Scope: 10 crystals that contain caesium. Quantities: effective electron mass, volume per atom and formation energy. All were calculated with PBEsol in Quantum ESPRESSO.

```
crystal          structure  electron mass (mₑ)  volume per atom (Å³)  formation energy (eV/atom)
CsCl             rock salt                 0.4                  40.9                       −2.03
Cs2HgSe2              Pbam                 0.4                  39.6                       −0.88
Cs6I4O                R-3c                 0.3                  48.1                       −1.57
Cs3NaCl4             Pm-3m                 0.5                  37.9                       −1.90
CsCuS2                Cmcm                 0.9                  33.7                       −0.61
Cs2SnF6              Fm-3m                 0.7                  21.2                       −2.77
CsAlSe2              Fd-3m                 0.2                  38.1                       −0.81
CsPbI3    cubic perovskite                 0.1                  49.1                       −1.17
CsInP2S6              Imm2                 0.8                  26.4                       −0.50
CsCSN                 Pnma                 0.9                  25.5                       −0.46
```

The trend is negative. Crystals whose volume per atom is larger usually show a smaller effective electron mass. Compare CsCuS2 and Cs2SnF6. Volume per atom: 33.7 Å³ and 21.2 Å³. Effective electron mass: 0.9 mₑ and 0.7 mₑ. So CsCuS2 has the larger volume per atom but the larger effective electron mass. Grouped by whether they contain sulfur: mean effective electron mass is 0.9 mₑ for the 3 that do and 0.4 mₑ for those that do not.